I ran PW91 calculations in SIESTA for 12 films that contain germanium, and the table gives their work function and density of states near the Fermi level. I took the structures from an earlier relaxation with PBE.

| crystal | crystal structure | film | work function (eV) | DOS within 0.2 eV of the Fermi level (states/eV per atom) |
|---|---|---|---|---|
| Zr2SiGe(010) | P2_1/m | 3.9 Å | 3.65 | 0.698 |
| GePb2(100) | I-4m2 | 4.7 Å | 3.75 | 0.667 |
| TiSiGe(001) | C2/c | 10.9 Å | 3.76 | 0.686 |
| WMoSi3Ge(110) | P4mm | 9.2 Å | 4.19 | 0.505 |
| ZrPtGe2(100) | Pmn2_1 | 6.2 Å | 4.23 | 0.495 |
| NiPdGe2(100) | Pmn2_1 | 5.4 Å | 4.30 | 0.447 |
| WSiGe(010) | Cmcm | 4.0 Å | 4.33 | 0.402 |
| RhGe(001) | Pnma | 9.7 Å | 4.37 | 0.560 |
| Ni2SiGe(100) | P2_1 | 9.3 Å | 4.48 | 0.418 |
| SiGe4C3(11-20) | P3m1 | 6.7 Å | 4.54 | 0.234 |
| Si2Ge3C3(11-20) | P3m1 | 8.2 Å | 4.58 | 0.255 |
| Si2GeC(11-20) | R3m | 5.3 Å | 4.90 | 0.492 |

In this set, Zr2SiGe(010) has the highest density of states near the Fermi level and SiGe4C3(11-20) the lowest density of states near the Fermi level, with values of 0.698 states/eV per atom and 0.234 states/eV per atom. Crystals with a higher density of states near the Fermi level mostly have a smaller work function.

An exception to this is Si2GeC(11-20). Its density of states near the Fermi level (0.492 states/eV per atom) is higher than that of WSiGe(010) (0.402 states/eV per atom), yet its work function (4.90 eV) is larger than the 4.33 eV of WSiGe(010). The 3 crystals that contain carbon have a mean density of states near the Fermi level of 0.327 states/eV per atom, the others a mean of 0.542 states/eV per atom.